# On the density of states near the Fermi level and mean nearest-neighbour distance of films that contain nitrogen

For 11 films that contain nitrogen, the density of states near the Fermi level and mean nearest-neighbour distance were calculated in Quantum ESPRESSO with PBEsol, and the table collects the results.

```
crystal        crystal structure    film  DOS within 0.2 eV of the Fermi level (states/eV per atom)  mean nearest-neighbour distance (Å)
WMo3N2(100)                 Imm2   4.2 Å                                                       0.92                                 2.08
Zr2N(100)                 rutile  10.7 Å                                                       0.90                                 2.22
Nb3VN4(11-20)              P-6m2   5.8 Å                                                       0.72                                 2.01
Zr3CN(0001)                  R-3  21.1 Å                                                       0.69                                 2.23
VMoN2(11-20)               P-6m2   7.1 Å                                                       0.61                                 1.99
ZrTiN2(010)                 Pmmn   4.4 Å                                                       0.49                                 2.11
HfN(001)               rock salt   9.0 Å                                                       0.44                                 2.18
Zr2CN(11-20)                R-3m   9.8 Å                                                       0.40                                 2.22
TiN(001)               rock salt   6.3 Å                                                       0.39                                 2.04
Zr5CN4(100)                 C2/m  14.0 Å                                                       0.32                                 2.20
MgGaN(100)                P4/nmm   4.8 Å                                                       0.14                                 1.92
```

Of all entries, the density of states near the Fermi level was highest for WMo3N2(100) (0.92 states/eV per atom) and lowest for MgGaN(100) (0.14 states/eV per atom). In this set, the density of states near the Fermi level did not follow the mean nearest-neighbour distance in any recognisable pattern.